The table lists the mean nearest-neighbour distance and surface energy of 15 films that contain silver. All values were calculated with MACE-MPA-0+D3(BJ) in MACE 0.3.16.

```
crystal          crystal structure    film  mean nearest-neighbour distance (Å)  surface energy (J/m²)
InAgS2(110)                  I-42d   8.2 Å                               2.4591                    0.6
In2Ag3BiO6(010)               C2/m   5.1 Å                               2.0953                    1.0
AgBiS2(11-20)                 R-3m   6.0 Å                               2.6589                    0.8
InCdAgSe3(010)                  Cm   6.4 Å                               2.5755                    0.5
RbHfAgTe3(010)              P2_1/m  12.5 Å                               2.8906                    0.5
Ag2Se(100)              P2_12_12_1   9.0 Å                               2.5806                    0.6
LaAgO2(11-20)             P6_3/mmc   9.6 Å                               2.1301                    1.0
AgP2(001)                   P2_1/c  10.7 Å                               2.2578                    1.2
Ag2O(111)                    Pn-3m   8.1 Å                               2.0843                    0.8
NaAgO(110)                  I4/mmm  19.9 Å                               2.1618                    0.6
RhAgO2(10-10)             P6_3/mmc   5.3 Å                               2.0227                    1.1
CdAg2SiTe4(100)              I-42m  15.7 Å                               2.6202                    0.6
AgCl(001)                rock salt  13.6 Å                               2.7489                    0.4
NaSc2AgO4(010)                C2/m   4.8 Å                               2.0886                    1.7
Ag2O3(010)                    Fdd2   6.4 Å                               2.0208                    1.1
```

The largest mean nearest-neighbour distance in the table is that of RbHfAgTe3(010). The smallest is that of Ag2O3(010). The surface energy and the mean nearest-neighbour distance tend to move in opposite directions. A higher surface energy mostly comes with a smaller mean nearest-neighbour distance. An exception appears with AgP2(001) and Ag2O(111). Of the two, AgP2(001) has the higher surface energy: 1.2 J/m² versus 0.8 J/m². Its mean nearest-neighbour distance, however, is larger: 2.2578 Å versus 2.0843 Å.